For 9 crystals that contain tungsten, the band gaps were computed with PBE+D3(BJ). The program used was GPAW 26.7.0. The table summarises the results. We should point out that the mean atomic mass is simply obtained from the formula and was not calculated. Band gaps calculated with PBE+D3(BJ) are usually smaller than measured ones.

| crystal | structure | band gap (eV) | mean atomic mass (u) |
|---|---|---|---|
| Re2WMoTe8 | Pm | 0.000 | 139.42 |
| HfW2MoSe4S4 | Pm | 0.000 | 90.52 |
| TiW3Se4S4 | P-6m2 | 0.000 | 86.96 |
| ReWTe2Se2 | P-6m2 | 0.000 | 130.53 |
| W4TeS7 | P3m1 | 0.314 | 90.62 |
| WMo3Se4S4 | R3m | 0.700 | 76.32 |
| W3MoSe5S3 | Cm | 0.721 | 94.88 |
| W2Se3S | C2/m | 0.806 | 106.11 |
| WSeS | C2/m | 0.838 | 98.29 |

In this table, band gap and mean atomic mass show no clear relation to each other. It is useful to divide the table into two groups. For the 3 crystals that contain tellurium, the mean band gap is 0.105 eV. For the other crystals it is 0.511 eV.